Runs with LDA in SIESTA give the electron affinity and minimum direct gap of 14 films that contain selenium shown below. A prior relaxation with PBEsol supplies the structures used here.

\begin{tabular}{lrrrr}
\hline
crystal & crystal structure & film & electron affinity (eV) & minimum direct gap (eV) \\
\hline
NaLiSb2Se4(010) & Cm & 8.6 Å & 4.7 & 0.39 \\
BaTiAg2Se4(001) & I222 & 12.6 Å & 4.5 & 0.72 \\
GeSe(11-20) & R3m & 9.8 Å & 4.4 & 0.81 \\
TeSe5(100) & C2 & 10.5 Å & 5.1 & 0.86 \\
Cd3Hg2Se5(100) & I-4m2 & 8.7 Å & 4.7 & 1.09 \\
Sb4Te5Se(010) & Cm & 4.2 Å & 3.7 & 1.22 \\
YInTeSe(11-20) & R3m & 6.3 Å & 3.3 & 1.28 \\
Ga2SeS(100) & Pmn2\_1 & 7.5 Å & 4.6 & 1.31 \\
InTlSe2(101) & I4/mcm & 7.8 Å & 3.8 & 1.55 \\
ZnCdSe2(010) & Cm & 6.2 Å & 3.9 & 2.05 \\
Mg2SeS(010) & Pmmn & 16.0 Å & 3.3 & 2.15 \\
Zn2Cd3Se2S3(11-20) & R3m & 4.1 Å & 3.8 & 2.41 \\
Zn5Se2S3(11-20) & R3m & 7.7 Å & 3.5 & 2.67 \\
Zn2SeS(11-20) & R3m & 3.9 Å & 3.0 & 3.09 \\
\hline
\end{tabular}

Of all entries, NaLiSb2Se4(010) shows the smallest minimum direct gap, 0.39 eV, and Zn2SeS(11-20) the largest minimum direct gap, 3.09 eV. A larger electron affinity mostly comes with a smaller minimum direct gap. Exceptions exist, among them Zn2Cd3Se2S3(11-20) and YInTeSe(11-20). The electron affinity of Zn2Cd3Se2S3(11-20) is larger (3.8 eV versus 3.3 eV), while its minimum direct gap is larger (2.41 eV versus 1.28 eV). Splitting the table gives a mean minimum direct gap of 2.55 eV for the 4 crystals that contain zinc and 1.14 eV for the rest.